This memo reports the formation energy, density, shear modulus and mean nearest-neighbour distance of 8 crystals of space group Pm that contain phosphorus. All values were calculated with PET-MAD-S 1.6 using UPET.

| crystal | formation energy (eV/atom) | density (g/cm³) | shear modulus (GPa) | mean nearest-neighbour distance (Å) |
|---|---|---|---|---|
| GaIn5Sb3As2P | -0.27 | 5.5 | 24.4 | 2.63 |
| Ga2In2SbP3 | -0.29 | 4.9 | 32.3 | 2.46 |
| Al3Ga3Sb2As2P2 | -0.43 | 4.3 | 37.6 | 2.44 |
| Al2Ga2SbAsP2 | -0.44 | 4.1 | 38.6 | 2.42 |
| AlGaInAs2P | -0.48 | 4.6 | 36.5 | 2.44 |
| Al4Ga4SbP7 | -0.56 | 3.5 | 44.6 | 2.38 |
| NaLaZn3CdP4 | -0.70 | 4.8 | 36.2 | 2.54 |
| Ta4Nb4As3P5 | -0.93 | 9.3 | 99.2 | 2.54 |

- A tendency is apparent: where the shear modulus is higher, the formation energy is usually lower.
- This does not hold for Al2Ga2SbAsP2 and NaLaZn3CdP4. The shear modulus is 38.6 GPa for Al2Ga2SbAsP2 and 36.2 GPa for NaLaZn3CdP4, whereas the formation energy is -0.44 eV/atom for Al2Ga2SbAsP2 and -0.70 eV/atom for NaLaZn3CdP4, so that the formation energy of Al2Ga2SbAsP2 is higher.
- Of the crystals in the table, Ta4Nb4As3P5 has the highest shear modulus, at 99.2 GPa, and GaIn5Sb3As2P has the lowest, at 24.4 GPa.